This table gives calculated values of band gaps for 13 crystals that contain gallium. The calculations were done with LDA in GPAW with local orbitals. The crystal structures used here had already been relaxed with r2SCAN, which is a different method. Only the mean atomic mass column was not calculated in this way: it is taken from the formula.

| crystal | mean atomic mass (u) | band gap (eV) |
|---|---|---|
| Sc5GaN6 (P-6m2) | 31.5 | 0.87 |
| Sc3Al2GaN6 (Amm2) | 28.5 | 1.42 |
| LiZnGa2 (P2/m) | 52.9 | 0.00 |
| Al2GaIn5Te8 (C2) | 107.4 | 0.31 |
| LiGa2Ag (P2/m) | 63.6 | 0.00 |
| GaInSb2 (P4/mmm) | 107.0 | 0.00 |
| GaAlAs2 (I-42d) | 61.6 | 1.05 |
| Ga2S3 (Imm2) | 47.1 | 1.19 |
| GaAlN2 (I-42d) | 31.2 | 3.04 |
| GaInS3 (P6_3/mmc) | 56.1 | 0.00 |
| GaP (zinc blende) | 50.3 | 1.54 |
| Al2Ga5InSb2P6 (Fmm2) | 59.2 | 0.59 |
| Nb3Ga (Pm-3n) | 87.1 | 0.00 |

- Broadly speaking, where the mean atomic mass is higher, the band gap is smaller.
- Compare Al2GaIn5Te8 with LiZnGa2. Although Al2GaIn5Te8 has the higher mean atomic mass of the two (107.4 u and 52.9 u), its band gap of 0.31 eV is larger than the 0.00 eV of LiZnGa2.
- The mean band gap is 1.78 eV for the 3 crystals that contain nitrogen, and 0.47 eV for those that do not.
- Two crystals can share nearly the same mean atomic mass and still differ in band gap: Sc5GaN6 has 31.5 u and 0.87 eV, while GaAlN2 has 31.2 u and 3.04 eV.